## The band gaps of crystals of space group C2/m from calculation

Below are the band gaps of 8 crystals of space group C2/m. They were calculated, not measured. The method was PBE, and the program was GPAW. The calculations used structures relaxed earlier with PBEsol. The mean atomic mass was taken from the formula. The calculations do not affect it.

```
crystal,mean atomic mass (u),band gap (eV)
MgHgTe10,125,0.0
FeRu,78,0.0
Sr3Pt2O7,64,0.0
YSc4InN6,39,0.8
SiSn3O8,43,1.4
Sc2Al3GaN6,27,1.7
YTaO4,56,3.8
Si3GeO8,24,3.9
```

In most pairs of crystals, the one with the higher mean atomic mass has the smaller band gap. Compare YTaO4 with YSc4InN6. YTaO4 has the higher mean atomic mass of the two, 56 u against 39 u. Its band gap is still larger, 3.8 eV against 0.8 eV. This pair is an exception. Split the table into the 4 crystals that contain oxygen and the others. The mean band gap is 2.3 eV in the first group. It is 0.6 eV in the second.